This table lists the band gap and electron affinity of 6 films that contain sulfur, as calculated with optB88-vdW in SIESTA. Relaxation of the structures had been done with PBEsol in advance.

<table>
<tr><th>crystal</th><th>crystal structure</th><th>film</th><th>band gap (eV)</th><th>electron affinity (eV)</th></tr>
<tr><td>BaZnSO(100)</td><td>Cmcm</td><td>7.8 Å</td><td>2.268</td><td>2.02</td></tr>
<tr><td>Sn2SeS(11-20)</td><td>R-3m</td><td>4.1 Å</td><td>1.268</td><td>3.64</td></tr>
<tr><td>SrCa4S5(11-20)</td><td>R-3m</td><td>8.1 Å</td><td>2.322</td><td>2.00</td></tr>
<tr><td>Sn2TeS(11-20)</td><td>R-3m</td><td>8.5 Å</td><td>0.699</td><td>3.92</td></tr>
<tr><td>Pb2SeS(11-20)</td><td>P3m1</td><td>8.4 Å</td><td>0.876</td><td>3.71</td></tr>
<tr><td>InBiS3(010)</td><td>P2_1/m</td><td>7.7 Å</td><td>1.751</td><td>3.99</td></tr>
</table>

As a rule, a larger band gap goes with a smaller electron affinity in this table, though not in every case. InBiS3(010) and Pb2SeS(11-20) go against this tendency. The band gap of InBiS3(010) is larger (1.751 eV against 0.876 eV), but its electron affinity is larger (3.99 eV against 3.71 eV). Of all entries, InBiS3(010) has the largest electron affinity, at 3.99 eV, and SrCa4S5(11-20) the smallest, at 2.00 eV.